## Table of crystals that contain indium with computed net spin moment per atom and band gap on the k-point mesh

Here we have 15 crystals that contain indium. Their net spin moment per atom and band gap on the k-point mesh were computed with r2SCAN, using VASP. Before these calculations, the crystal structures were relaxed with a different method, PBE+U. Zero stands for any gap under 0.1 eV. The mean atomic mass simply comes from the formula and is not an output of the calculations.

| crystal | net moment per atom (μB) | gap on the k-point mesh (eV) | mean atomic mass (u) |
|---|---|---|---|
| SrInCoF7 (C2/c) | 0.00 | 1.9 | 39.4 |
| Na2InCoF7 (Ima2) | 0.27 | 1.6 | 32.1 |
| MnIn2CoO6 (P2_1/c) | 0.60 | 0.9 | 44.0 |
| AlInCo4O7 (P6_3/mmc) | 0.00 | 0.6 | 37.7 |
| V2In2Bi2O9 (Pbam) | 0.00 | 0.5 | 59.6 |
| Na2InFeF7 (Imma) | 0.00 | 0.3 | 31.8 |
| Zn4InFeO7 (P6_3/mmc) | 0.38 | 0.3 | 41.9 |
| V2In3Co3O14 (Cm) | 0.18 | 0.3 | 38.5 |
| Cr2Ga2In2O9 (Pbam) | 0.40 | 0.0 | 41.1 |
| Cr2In2Tl2O7 (P-3m1) | 0.16 | 0.0 | 65.7 |
| Mn5InO7 (P6_3/mmc) | 0.00 | 0.0 | 38.6 |
| InNiCuF6 (P4_2nm) | 0.23 | 0.0 | 39.0 |
| SrMn4InO7 (Cmc2_1) | 0.04 | 0.0 | 41.1 |
| Mn3Cr2InO9 (P6_3cm) | 1.20 | 0.0 | 35.2 |
| SrVInO4 (Pnma) | 0.29 | 0.0 | 45.3 |

If we split the table, the 3 crystals that contain chromium average 0.59 μB in net spin moment per atom, the remaining ones 0.17 μB. The net spin moment per atom and the band gap on the k-point mesh appear to vary independently across this table.